Point defects in crystals that contain niobium compared by density of states near the Fermi level and substitution energy

We calculated the density of states near the Fermi level and substitution energy of 8 point defects in crystals that contain niobium with PBEsol, running the calculations in GPAW. The table gathers the results.

```
crystal	crystal structure	defect	DOS within 0.4 eV of the Fermi level (states/eV per atom)	substitution energy (eV)
TiNbCN	P4/mmm	W-doped, cell of 32 atoms	0.388	1.49
HfNbN2	P-6m2	Ta-doped, cell of 36 atoms	0.331	1.11
Ta4NbC5	R-3m	Si-doped, cell of 40 atoms	0.322	3.66
Zr3NbC4	R-3m	Hf-doped, cell of 32 atoms	0.244	-0.08
TaNb3C4	Pmm2	Mo-doped, cell of 32 atoms	0.234	1.11
NbSi3C4	P3m1	Y-doped, cell of 32 atoms	0.205	0.34
YNbB4	Pmmm	Hf-doped, cell of 24 atoms	0.137	-0.63
NbAlRu2	Heusler	Ta-doped, cell of 32 atoms	0.120	-0.28
```

Of all the crystals listed, Si-doped Ta4NbC5 has the highest substitution energy and Hf-doped YNbB4 the lowest substitution energy, with 3.66 eV and -0.63 eV. Sort the rows by substitution energy and the density of states near the Fermi level mostly climbs along with it, so a higher substitution energy usually means a higher density of states near the Fermi level. The trend breaks for Si-doped Ta4NbC5 and W-doped TiNbCN: Si-doped Ta4NbC5 has a higher substitution energy (3.66 eV, against 1.49 eV for W-doped TiNbCN), but the density of states near the Fermi level of Si-doped Ta4NbC5 is lower, at 0.322 states/eV per atom against 0.388 states/eV per atom.

These are neutral defects. Their energies are for exchanging atoms with the pure elements.